We consider 6 selenium interstitials. Their density of states near the Fermi level and defect formation energy were calculated at the PBE level with VASP and are listed in the table.

```
crystal,crystal structure,defect,DOS within 0.4 eV of the Fermi level (states/eV per atom),defect formation energy (eV)
CdSnTeSe,R3m,"Se interstitial, cell of 29 atoms",0.148,0.99
Cu2SeO,P-4m2,"Se interstitial, cell of 33 atoms",0.434,1.32
In2TeSe,P4/mmm,"Se interstitial, cell of 33 atoms",0.404,0.65
Nb2Se3,P2_1/m,"Se interstitial, cell of 31 atoms",0.443,3.09
Mg4P2Se,P4/mmm,"Se interstitial, cell of 29 atoms",0.368,-2.53
TiSe,Pnma,"Se interstitial, cell of 33 atoms",0.669,6.06
```

The highest defect formation energy in the table belongs to the Se interstitial in TiSe (6.06 eV), and the lowest to the Se interstitial in Mg4P2Se (-2.53 eV). As a rule, though not without exceptions, the crystals with the higher densities of states near the Fermi level also show the higher defect formation energies. Compared with the Se interstitial in CdSnTeSe, the Se interstitial in In2TeSe has a higher density of states near the Fermi level (0.404 states/eV per atom versus 0.148 states/eV per atom) but a defect formation energy that is lower (0.65 eV versus 0.99 eV), contrary to the general tendency. The defects are neutral, and their energies are given for atoms exchanged with the pure elements.